Densities of states near the Fermi level across crystals that contain nitrogen

This table covers 14 crystals that contain nitrogen. Its columns give the densities of states near the Fermi level, computed with AM05 using SIESTA. The geometries were fixed in advance. They had been relaxed with PBEsol. One column is different. The mean atomic mass comes from the formula, not from the calculations.

<table>
<tr><th>crystal</th><th>structure</th><th>DOS within 0.2 eV of the Fermi level (states/eV per atom)</th><th>mean atomic mass (u)</th></tr>
<tr><td>Ba6In2NF</td><td>Fm-3m</td><td>0.89</td><td>108.66</td></tr>
<tr><td>TiN</td><td>P6_3/mmc</td><td>0.55</td><td>30.94</td></tr>
<tr><td>Zr2W3N5</td><td>I4/mmm</td><td>0.54</td><td>80.40</td></tr>
<tr><td>Zr2VCN2</td><td>Imm2</td><td>0.49</td><td>45.57</td></tr>
<tr><td>TaW2N3</td><td>P-6m2</td><td>0.42</td><td>98.44</td></tr>
<tr><td>Ti2N</td><td>I4_1/amd</td><td>0.40</td><td>36.58</td></tr>
<tr><td>MoN</td><td>P6_3/mmc</td><td>0.38</td><td>54.98</td></tr>
<tr><td>Zr2Hf3N5</td><td>I4/mmm</td><td>0.31</td><td>78.80</td></tr>
<tr><td>WN</td><td>P6_3/mmc</td><td>0.30</td><td>98.92</td></tr>
<tr><td>Zr2NbCN2</td><td>I4mm</td><td>0.30</td><td>52.56</td></tr>
<tr><td>Zr2HfCN2</td><td>I4/mmm</td><td>0.26</td><td>66.83</td></tr>
<tr><td>In2AsN</td><td>P3m1</td><td>0.18</td><td>79.64</td></tr>
<tr><td>Hf3C2N</td><td>Immm</td><td>0.18</td><td>95.58</td></tr>
<tr><td>TaNb2N3</td><td>P-6m2</td><td>0.09</td><td>68.13</td></tr>
</table>

In the table, Ba6In2NF has the highest density of states near the Fermi level. That value is 0.89 states/eV per atom. At the other end sits TaNb2N3, with 0.09 states/eV per atom. Now compare the density of states near the Fermi level with the mean atomic mass. In this table there is no clear relation between them. Take TiN and Zr2W3N5. The density of states near the Fermi level barely differs, 0.55 states/eV per atom versus 0.54 states/eV per atom. The mean atomic mass does differ, 30.94 u versus 80.40 u.